### Minimum optical phonon frequency and density for a set of crystals of two elements

Calculations with MACE-MPA-0+D3(BJ) in MACE 0.3.16 were carried out for 8 crystals of two elements. The table gives the resulting minimum optical phonon frequency and density. Unlike the other columns, the mean atomic mass is not obtained from the calculations but from the composition.

| crystal | structure | mean atomic mass (u) | min. optical phonon at Γ (cm⁻¹) | density (g/cm³) |
|---|---|---|---|---|
| MgTe | P6_3mc | 76.0 | 27 | 3.833 |
| SiSe2 | Ibam | 62.0 | 50 | 3.607 |
| BeCl2 | Ibam | 26.6 | 63 | 1.958 |
| LiCl | wurtzite | 21.2 | 64 | 1.745 |
| InF3 | ReO3 type | 43.0 | 112 | 3.869 |
| SnSe2 | CdI2 type | 92.2 | 117 | 5.942 |
| SnO2 | I4_1/amd | 50.2 | 127 | 6.023 |
| RuP2 | Pnnm | 54.3 | 152 | 6.305 |

RuP2 shows the highest minimum optical phonon frequency, 152 cm⁻¹, whereas MgTe shows the lowest, 27 cm⁻¹. There is a general tendency for the density to be higher in crystals whose minimum optical phonon frequency is higher. LiCl and MgTe run against this tendency. LiCl has the higher minimum optical phonon frequency of the two (64 cm⁻¹ against 27 cm⁻¹), yet its density is lower (1.745 g/cm³ against 3.833 g/cm³).